Results for crystals that contain lead: minimum direct gap, bulk modulus, elastic constant C44 and effective electron mass

Here are 7 crystals that contain lead. For each one we give the minimum direct gap, bulk modulus, elastic constant C44 and effective electron mass, calculated with optB88-vdW in SIESTA.

```
crystal	minimum direct gap (eV)	bulk modulus (GPa)	C44 (GPa)	electron mass (mₑ)
KPbCl3 (cubic perovskite)	2.162	25	3.09	0.272
PbO (P4/nmm)	2.081	29	14.46	0.333
CdPbPF (P4/nmm)	1.063	57	14.36	0.248
SrPbF4 (R-3m)	4.969	79	24.91	0.595
Ba2TiPbO6 (Fm-3m)	1.027	131	82.40	0.347
Ba2ZrPbO6 (Fm-3m)	1.751	133	71.83	0.349
Mg4SiPbO8 (F-43m)	1.479	134	81.04	0.218
```

Crystals with a higher elastic constant C44 tend to have a higher bulk modulus as well. PbO and CdPbPF break the pattern. PbO has the higher elastic constant C44, at 14.46 GPa against 14.36 GPa. Its bulk modulus, 29 GPa, is lower than the 57 GPa of CdPbPF. The 4 crystals that contain oxygen have a mean bulk modulus of 107 GPa. For the others the mean is 54 GPa.

One caution: whether all of these crystals can actually be made is not something these calculations show. Some exist only on paper.